Calculated maximum gap near the Fermi level and substitution energy of point defects in crystals that contain silicon

The table below lists the calculated maximum gap near the Fermi level and substitution energy of 10 point defects in crystals that contain silicon. All values were obtained with PBEsol in ABINIT.

| crystal | crystal structure | defect | max. gap near the Fermi level (eV) | substitution energy (eV) |
|---|---|---|---|---|
| Si4SnC5 | P3m1 | Ge-doped, cell of 30 atoms | 0.8 | 1.130 |
| Si5GeN8 | Pm | Ga-doped, cell of 28 atoms | 3.7 | 3.456 |
| SiSnC2 | P3m1 | Ge-doped, cell of 36 atoms | 0.7 | 0.917 |
| BaSi2 | Pnma | Ga-doped, cell of 24 atoms | 0.4 | 0.496 |
| SiO2 | P6_322 | Sn-doped, cell of 36 atoms | 4.0 | 4.896 |
| Si2N2O | Cmc2_1 | Ga-doped, cell of 30 atoms | 4.7 | 4.262 |
| Si5PbC6 | Cm | Ga-doped, cell of 24 atoms | 0.9 | 1.825 |
| Si15Ge | Amm2 | B-doped, cell of 32 atoms | 0.3 | 0.750 |
| SiC | P3m1 | N-doped, cell of 40 atoms | 1.2 | -0.685 |
| Si3N4 | P31c | C-doped, cell of 28 atoms | 3.2 | 4.157 |

The substitution energy and the maximum gap near the Fermi level tend to rise together: a higher substitution energy usually comes with a larger maximum gap near the Fermi level. Not every pair follows the rule. For Ge-doped SiSnC2 the substitution energy is 0.917 eV and for N-doped SiC it is -0.685 eV, yet the maximum gap near the Fermi level of Ge-doped SiSnC2 (0.7 eV) is smaller than that of N-doped SiC (1.2 eV).

The defects are neutral, and their energies refer to atoms exchanged with the pure elements.